## Calculated band gaps for crystals that contain oxygen

Entries: 8 crystals that contain oxygen. Columns: band gaps, as calculated with PBE in GPAW. Geometries come from an earlier relaxation with PBEsol. Unlike the other columns, the mean atomic mass needs no calculation: the formula fixes it.

\begin{tabular}{lrrr}
\hline
crystal & structure & mean atomic mass (u) & band gap (eV) \\
\hline
BeO & P4\_2/mnm & 13 & 7.3 \\
Zr2NbO6 & Immm & 41 & 0.0 \\
Lu2ScAlO6 & I4/m & 52 & 3.7 \\
TiSi3O8 & Immm & 22 & 1.8 \\
ZnBe3O4 & Pm & 20 & 3.7 \\
BaHf2PbO6 & P4/mmm & 80 & 3.5 \\
Nb4Sb2O & P-6m2 & 90 & 0.0 \\
SiO2 & P1 & 20 & 6.5 \\
\hline
\end{tabular}

As a rule, though not without exceptions, a crystal with a larger band gap has a lower mean atomic mass. The comparison between Lu2ScAlO6 and TiSi3O8 breaks the pattern. The band gap is 3.7 eV for Lu2ScAlO6 and 1.8 eV for TiSi3O8, but the mean atomic mass of Lu2ScAlO6, 52 u, is higher than the 22 u found for TiSi3O8.